We calculated the band gap and mean nearest-neighbour distance of 12 crystals that contain selenium with vdW-DF-cx, using SIESTA, and the results are listed below. The mean atomic mass does not come out of the calculations but follows from the chemical formula. These results say nothing about whether each crystal can be made. A few of them exist only on paper.

```
crystal    structure  band gap (eV)  mean atomic mass (u)  mean nearest-neighbour distance (Å)
InCuSe2         P3m1            0.0                  84.1                                2.493
Hf3SnSe8        C2/m            0.0                 107.2                                2.638
PtSe2      CdI2 type            0.0                 117.7                                2.546
TaWSe2S2       P-6m2            0.0                  97.8                                2.516
Ta2SeS4         C2/m            0.0                  81.3                                2.433
As4SeS            Pc            0.0                  68.5                                2.442
Sn3TeSe4S         Cm            0.1                  92.4                                2.725
GeSnSe2       Cmc2_1            0.2                  87.3                                2.736
SnSe2           Ibam            0.8                  92.2                                2.604
WSe2             R3m            1.0                 113.9                                2.555
CsYHgSe3        Cmcm            1.5                 109.9                                2.849
KLiSe         P4/nmm            2.8                  41.7                                2.886
```

Among these crystals, KLiSe has the largest mean nearest-neighbour distance (2.886 Å) and Ta2SeS4 the smallest (2.433 Å). If you compare pairs of crystals, the one with the larger mean nearest-neighbour distance mostly also has the larger band gap. Not every pair follows this. For Sn3TeSe4S the mean nearest-neighbour distance is 2.725 Å and the band gap is 0.1 eV. For WSe2 they are 2.555 Å and 1.0 eV. So the larger mean nearest-neighbour distance here comes with the smaller band gap.